**Band gap, work function and surface energy for a set of films that contain indium**

The following values of the band gap, work function and surface energy refer to 15 films that contain indium and were obtained from PBE calculations performed with VASP.

<table>
<tr><th>crystal</th><th>crystal structure</th><th>film</th><th>band gap (eV)</th><th>work function (eV)</th><th>surface energy (J/m²)</th></tr>
<tr><td>InBP2(11-20)</td><td>P3m1</td><td>5.5 Å</td><td>0.0</td><td>4.9</td><td>0.2</td></tr>
<tr><td>InNi2Sb(100)</td><td>Pmn2_1</td><td>7.7 Å</td><td>0.0</td><td>4.4</td><td>1.0</td></tr>
<tr><td>In3Ag2Au3Pd4(010)</td><td>Imm2</td><td>6.3 Å</td><td>0.0</td><td>4.4</td><td>0.9</td></tr>
<tr><td>MnInNi2(110)</td><td>Heusler</td><td>4.3 Å</td><td>0.0</td><td>4.3</td><td>1.3</td></tr>
<tr><td>GaInBi2(11-20)</td><td>R-3m</td><td>8.5 Å</td><td>0.0</td><td>4.2</td><td>0.3</td></tr>
<tr><td>InAg3(11-20)</td><td>P-6m2</td><td>9.2 Å</td><td>0.0</td><td>4.0</td><td>0.5</td></tr>
<tr><td>In2Ag(101)</td><td>I4/mcm</td><td>11.2 Å</td><td>0.0</td><td>4.0</td><td>0.4</td></tr>
<tr><td>In3Sn2(110)</td><td>C2/m</td><td>13.8 Å</td><td>0.0</td><td>3.9</td><td>0.3</td></tr>
<tr><td>InSn2(001)</td><td>P2_1</td><td>9.0 Å</td><td>0.0</td><td>3.9</td><td>0.4</td></tr>
<tr><td>Al5In2(11-20)</td><td>R-3m</td><td>7.7 Å</td><td>0.0</td><td>3.8</td><td>0.5</td></tr>
<tr><td>SrGa2In2(010)</td><td>Imm2</td><td>7.3 Å</td><td>0.0</td><td>3.8</td><td>0.5</td></tr>
<tr><td>InTl(110)</td><td>Imma</td><td>11.3 Å</td><td>0.0</td><td>3.6</td><td>0.3</td></tr>
<tr><td>Li3In(110)</td><td>Fm-3m</td><td>7.0 Å</td><td>0.0</td><td>3.4</td><td>0.6</td></tr>
<tr><td>ZrTiInN(11-20)</td><td>P-6m2</td><td>8.0 Å</td><td>0.0</td><td>3.4</td><td>1.6</td></tr>
<tr><td>Ca2InN(001)</td><td>Cmcm</td><td>12.5 Å</td><td>0.0</td><td>3.2</td><td>0.6</td></tr>
</table>

For this set of crystals, knowing the work function gives little indication of the surface energy. Of all entries, the surface energy is highest for ZrTiInN(11-20) and lowest for InBP2(11-20), the values being 1.6 J/m² and 0.2 J/m² respectively.